## Calculated defect formation energy, density of states near the Fermi level and maximum shift of a host atom for point defects in crystals that contain platinum

The table below lists the defect formation energy, density of states near the Fermi level and maximum shift of a host atom of 8 point defects in crystals that contain platinum, all calculated with PBEsol in VASP 6.6.1.

```
crystal   crystal structure                                      defect  defect formation energy (eV)  DOS within 0.4 eV of the Fermi level (states/eV per atom)  max. shift of a host atom (Å)
Pt2SiGe                Pmma         Si-on-Ge antisite, cell of 32 atoms                         -0.62                                                       0.19                            0.1
Cu3Pt            Cu3Au type         Cu-on-Pt antisite, cell of 32 atoms                         -0.07                                                       0.37                            0.0
Ag3Pt            Cu3Au type         Pt-on-Ag antisite, cell of 32 atoms                          0.15                                                       0.37                            0.0
PtTe2             CdI2 type                Pt vacancy, cell of 26 atoms                          0.66                                                       0.44                            0.1
Al8Cu3Pt               C222  Cu vacancy (site 2 of 3), cell of 35 atoms                          1.10                                                       0.38                            0.1
PtRh                   R-3m                Pt vacancy, cell of 31 atoms                          1.47                                                       1.52                            0.1
In2Pt          antifluorite         Pt-on-In antisite, cell of 24 atoms                          2.19                                                       0.37                            0.1
ZrPtSi2              Pmn2_1         Pt-on-Zr antisite, cell of 32 atoms                          2.26                                                       0.36                            0.2
```

Of the crystals in the table, the Pt-on-Zr antisite in ZrPtSi2 has the highest defect formation energy, 2.26 eV, and the Si-on-Ge antisite in Pt2SiGe has the lowest, -0.62 eV. Compare the maximum shift of a host atom with the defect formation energy: where one is larger, the other is usually higher too. The tendency does not hold for the Si-on-Ge antisite in Pt2SiGe and the Pt-on-Ag antisite in Ag3Pt. The maximum shift of a host atom of the Si-on-Ge antisite in Pt2SiGe is larger, 0.1 Å against 0.0 Å, but its defect formation energy, -0.62 eV, is lower than that of the Pt-on-Ag antisite in Ag3Pt, 0.15 eV.